For this exercise, 17 crystals that contain aluminium were calculated with PET-OMAD-S in UPET, and the table gives their Young's modulus, volume per atom and bulk modulus.

| crystal | structure | Young's modulus (GPa) | volume per atom (Å³) | bulk modulus (GPa) |
|---|---|---|---|---|
| AlInS3 | Cc | 42.01 | 23.8 | 26 |
| ScAlGaIn3N6 | Cm | 155.65 | 13.7 | 148 |
| Al2CdTe4 | I-4 | 44.42 | 31.6 | 29 |
| Al2Cu | I4/mcm | 94.92 | 14.5 | 101 |
| Al3GaIn8P12 | P1 | 85.64 | 23.6 | 70 |
| Al3Ni5 | Cmmm | 227.30 | 11.3 | 172 |
| Al5GaAs5P | Pm | 94.23 | 22.4 | 69 |
| TaNbAl10 | R-3 | 193.71 | 15.9 | 103 |
| Al2GaInSe6 | R3 | 74.33 | 21.8 | 73 |
| AlIn3Sb3P | Pmm2 | 58.82 | 30.7 | 47 |
| Al4SbP2N | Pmm2 | 113.58 | 18.8 | 85 |
| AlGa3In2Sb6 | P31m | 58.02 | 30.6 | 45 |
| GaAlSb2 | I-42d | 70.60 | 28.8 | 48 |
| AlGaBiAs | Pmm2 | 65.33 | 27.0 | 51 |
| TiAl2B6 | R-3m | 381.49 | 8.4 | 219 |
| Sc4AlGa2InN8 | P2/m | 314.34 | 10.7 | 180 |
| Zr2HfAlN | Cmcm | 192.24 | 16.9 | 128 |

The largest volume per atom in the table is that of Al2CdTe4, at 31.6 Å³. At the other end stands TiAl2B6, with 8.4 Å³. On the whole, the bulk modulus decreases as the volume per atom increases. A case that runs against it is AlIn3Sb3P, whose volume per atom of 30.7 Å³ exceeds the 23.8 Å³ of AlInS3, while its bulk modulus of 47 GPa is higher than the value for AlInS3, 26 GPa. If we separate the 4 crystals that contain antimony from the rest, the mean volume per atom is 27.2 Å³ for the first group and 18.6 Å³ for the second.